This table presents the minimum direct gaps of 17 crystals that contain indium. The values were computed with revPBE using GPAW. The crystal structures used in these calculations had previously been relaxed with PBE. The mean atomic mass is obtained from the formula, not from the computational results.

```
crystal	structure	minimum direct gap (eV)	mean atomic mass (u)
In2Si2O7	C2/m	2.81	36.16
ScAlInN3	P3m1	2.26	38.13
AlIn3O6	R3	1.75	46.74
Y3AlGa3InN8	Pm	1.63	45.61
AlInP2	R3m	1.53	50.94
AlInCu2O4	P-3m1	1.20	41.61
AlIn3O6	Cm	1.07	46.74
AlInAsP	Pmm2	0.97	61.92
AlGaIn2N4	Cm	0.77	47.80
GaIn2P3	Imm2	0.77	65.38
GaInBN3	P3m1	0.73	39.56
InCu7O4	C2/m	0.65	51.97
GaInP2	R3m	0.64	61.62
Y3GaIn2N6	P4mm	0.51	54.18
GaInTeSe	C2	0.51	97.78
AlIn3As2P2	Cm	0.45	72.90
AlInAs2	R3m	0.45	72.91
```

As a rule, those crystals whose minimum direct gap is larger have a mean atomic mass that is lower. Not every crystal fits. AlInP2 has a larger minimum direct gap than GaInBN3 (1.53 eV against 0.73 eV), but a higher mean atomic mass (50.94 u against 39.56 u). Similarly, whereas AlInAsP has a larger minimum direct gap than InCu7O4 (0.97 eV and 0.65 eV respectively), the mean atomic mass of AlInAsP is higher than that of InCu7O4, with values of 61.92 u and 51.97 u.

Such calculations leave open whether every crystal listed can be made. Some exist only on paper.